# Crystals of space group I-42m that contain tellurium, calculated lattice parameter a, maximum zone-centre phonon frequency without LO shift and minimum optical phonon frequency

The table lists lattice parameter a, maximum zone-centre phonon frequency without LO shift and minimum optical phonon frequency for 8 crystals of space group I-42m that contain tellurium, calculated with PET-OMat-S+D3(BJ) in UPET 0.3.1.

```
crystal      a (Å)  max. phonon at Γ, no LO shift (cm⁻¹)  min. optical phonon at Γ (cm⁻¹)
AlAgHg2Te4  6.4442                                   303                            20.74
MgCu2GeTe4  6.1157                                   271                            37.97
CdCu2GeTe4  6.1498                                   228                            31.13
Cu2HgGeTe4  6.1583                                   227                            28.46
ZnCu2GeTe4  5.9913                                   226                            46.67
CdCu2SnTe4  6.2154                                   190                            32.61
InAgHg2Te4  6.5186                                   162                            21.38
TlAgHg2Te4  6.5363                                   144                            19.74
```

TlAgHg2Te4 has the largest lattice parameter a in the table, 6.5363 Å. The smallest lattice parameter a, 5.9913 Å, belongs to ZnCu2GeTe4. Crystals with a larger lattice parameter a mostly have a lower minimum optical phonon frequency. An exception: the lattice parameter a of CdCu2SnTe4 is larger than that of CdCu2GeTe4 (6.2154 Å against 6.1498 Å), whereas its minimum optical phonon frequency is higher (32.61 cm⁻¹ against 31.13 cm⁻¹).

The calculations do not establish that these crystals can all be made. Some have never existed outside of paper.